Computed mean nearest-neighbour distance and energy above the bulk for sheets that contain molybdenum

Take 10 sheets that contain molybdenum. Their mean nearest-neighbour distance and energy above the bulk, as listed below, were obtained from PET-OMAD-S+D3(BJ) calculations in UPET.

```
crystal            form  mean nearest-neighbour distance (Å)  energy above the bulk (J/m²)
MoTeS          4 layers                                 2.49                          1.12
WMoSe4         3 layers                                 2.51                          0.92
Mo5Te3Se7  single layer                                 2.54                          0.89
W2Mo2SeS7  single layer                                 2.40                          0.89
Mo3Se2S4   single layer                                 2.41                          0.89
Mo3SeS5    single layer                                 2.39                          0.88
MoS2       single layer                                 2.38                          0.87
WMo2Se4S2  single layer                                 2.45                          0.87
Mo2SeS3    single layer                                 2.40                          0.85
ZrMoTeO8   single layer                                 1.83                          0.50
```

- In the table, Mo5Te3Se7 has the largest mean nearest-neighbour distance. That value is 2.54 Å. At the other end sits ZrMoTeO8, with 1.83 Å.
- Now compare the energy above the bulk with the mean nearest-neighbour distance. Crystals whose energy above the bulk is higher mostly have a larger mean nearest-neighbour distance too. This is a tendency, not a strict rule.
- Compare W2Mo2SeS7 with WMo2Se4S2. The energy above the bulk is 0.89 J/m² for W2Mo2SeS7 and 0.87 J/m² for WMo2Se4S2. The mean nearest-neighbour distance is 2.40 Å for W2Mo2SeS7 and 2.45 Å for WMo2Se4S2. So here the trend breaks, since the mean nearest-neighbour distance of W2Mo2SeS7 is smaller.